Crystals that contain lead: densities of states near the Fermi level

Below are 10 crystals that contain lead with their densities of states near the Fermi level. The values come from calculations with LDA, run in VASP 6.6.1. Before these calculations, the structures were relaxed with PBE. The calculations do not give the mean atomic mass. The formula does.

```
crystal	structure	DOS within 0.2 eV of the Fermi level (states/eV per atom)	mean atomic mass (u)
VCo2Pb	Heusler	1.429	94.0
V3Pb	Pm-3n	1.416	90.0
YScPb	I4/mmm	1.390	113.7
LaInPb	I4_1md	0.632	153.6
PdPb2	I4/mcm	0.519	173.6
ScTaGe2Pb2	C2	0.460	130.9
TiVPb2O6	P4/mmm	0.282	60.9
GePb3C2	P3m1	0.241	119.7
SiGePb	Cm	0.123	102.6
Sc2CdPbO6	P-6m2	0.107	50.6
```

- The density of states near the Fermi level is highest for VCo2Pb (1.429 states/eV per atom) and lowest for Sc2CdPbO6 (0.107 states/eV per atom).
- The density of states near the Fermi level and the mean atomic mass show no clear relation in this table.
- Among the crystals, 3 contain germanium. On average, their density of states near the Fermi level is 0.275 states/eV per atom. The remaining crystals average 0.825 states/eV per atom.